### Results: mean nearest-neighbour distance and in-plane Young's modulus of sheets that contain molybdenum

This section reports the mean nearest-neighbour distance and in-plane Young's modulus of 11 sheets that contain molybdenum. The values were calculated with UPET 0.3.1, using PET-OMAD-S.

| crystal | mean nearest-neighbour distance (Å) | in-plane Young's modulus (N/m) |
|---|---|---|
| MoSeS | 2.4333 | 112 |
| MoTeS | 2.5074 | 106 |
| NbMoTe4 | 2.7508 | 53 |
| WMo2Te3S3 | 2.5049 | 109 |
| Mo2SeS3 | 2.4083 | 114 |
| WMoSe4 | 2.5174 | 109 |
| W2MoTe3S3 | 2.5081 | 112 |
| WMoTe4 | 2.7155 | 88 |
| ReMoTe4 | 2.6851 | 86 |
| WMoTe3S | 2.5700 | 94 |
| WMoS4 | 2.3929 | 123 |

- Of the crystals listed, WMoS4 has the highest in-plane Young's modulus, 123 N/m, and NbMoTe4 has the lowest in-plane Young's modulus, 53 N/m.
- An inverse relation between mean nearest-neighbour distance and in-plane Young's modulus is observed: a larger mean nearest-neighbour distance mostly goes with a lower in-plane Young's modulus.
- Compare W2MoTe3S3 and WMo2Te3S3: the mean nearest-neighbour distance is larger for W2MoTe3S3 (2.5081 Å against 2.5049 Å), whereas the in-plane Young's modulus of W2MoTe3S3 is higher (112 N/m against 109 N/m). This does not follow the tendency.
- Separating the 7 crystals that contain sulfur from the others gives mean in-plane Young's moduli of 110 N/m and 84 N/m, respectively.